# Computed volume per atom and effective hole mass of crystals of three elements

The following table holds the volume per atom and effective hole mass of 9 crystals of three elements. All values come from calculations with PBE+D3(BJ) in the unnamed code.

```
crystal          volume per atom (Å³)  hole mass (mₑ)
In8Se7S (Cm)                     28.9            0.12
TaBiC2 (P6_3mc)                  18.6            0.39
W3MoS8 (Pmm2)                    17.4            0.66
WMoS4 (Pmma)                     17.4            0.69
W2TeSe3 (P3m1)                   20.9            0.96
MnPbI4 (R-3m)                    36.5            1.03
Cd3Br2Cl4 (P-1)                  26.6            1.25
TaSbF8 (P2/m)                    15.5            1.35
CsRb5O6 (Imm2)                   23.0            2.54
```

CsRb5O6 gives the largest effective hole mass, 2.54 mₑ. At the other end, In8Se7S gives 0.12 mₑ. We find no clear connection between the volume per atom and the effective hole mass here. Averaging over the 3 crystals that contain sulfur, we obtain an effective hole mass of 0.49 mₑ. The remaining crystals average 1.25 mₑ.